## Memo on band gap and surface energy of films that contain oxygen

I ran WC calculations in SIESTA 5.4.2 for 8 films that contain oxygen and collected their band gap and surface energy in the table below.

```
crystal       crystal structure   film  band gap (eV)  surface energy (J/m²)
WO2(100)                 rutile  5.0 Å          0.000                   2.09
NbBO4(110)             I4_1/amd  6.5 Å          2.631                   1.58
SnSiO4(010)                Cmmm  9.7 Å          0.998                   1.37
In2O3(0001)                R-3c  4.9 Å          1.321                   1.31
Sr2SnO4(110)               Cmce  7.8 Å          2.362                   1.16
CaO2(010)                  C2/c  3.5 Å          2.813                   1.11
YVO4(110)              I4_1/amd  5.0 Å          3.100                   0.84
PbCO3(010)                 Pnma  5.2 Å          3.710                   0.51
```

WO2(100) has the highest surface energy in the table, at 2.09 J/m², and PbCO3(010) the lowest surface energy, at 0.51 J/m². In general, a larger band gap goes with a lower surface energy in this set, with some exceptions. I find that NbBO4(110) and In2O3(0001) break the tendency. NbBO4(110) has the larger band gap (2.631 eV to 1.321 eV), while its surface energy, 1.58 J/m², is higher than that of In2O3(0001), 1.31 J/m².